### Debye temperature, Fermi velocity and bulk modulus results for crystals of the CsCl type

This record gives calculated Debye temperature, Fermi velocity and bulk modulus for 16 crystals of the CsCl type. The calculations were run in GPAW 26.7.0 with PBE.

```
crystal  elastic Debye temperature (K)  mean Fermi velocity (×10⁵ m/s)  bulk modulus (GPa)
YCu                              284.9                             5.7                  70
NbW                              317.1                             7.7                 234
NiB                              495.6                             5.8                 278
SrHg                             149.0                             6.1                  28
LuAg                             205.4                             6.2                  74
PdSi                             247.2                             8.6                 150
FeRh                             392.8                             2.9                 195
CaCd                             221.4                             7.0                  32
LaMg                             230.3                             3.4                  35
CaHg                             182.3                             7.6                  36
CsRb                              48.7                             5.3                   2
MnRh                             416.4                             4.0                 184
PtGe                             108.5                             7.8                 141
ReMo                             383.0                             6.0                 307
ScCd                             280.8                             3.3                  68
LuAu                             197.9                             7.2                  95
```

The highest bulk modulus in the table belonged to ReMo, at 307 GPa, and the lowest to CsRb, at 2 GPa. A higher bulk modulus mostly went together with a higher Debye temperature. Against the tendency, PtGe shows a higher bulk modulus than LaMg (141 GPa vs. 35 GPa), while its Debye temperature is lower (108.5 K vs. 230.3 K).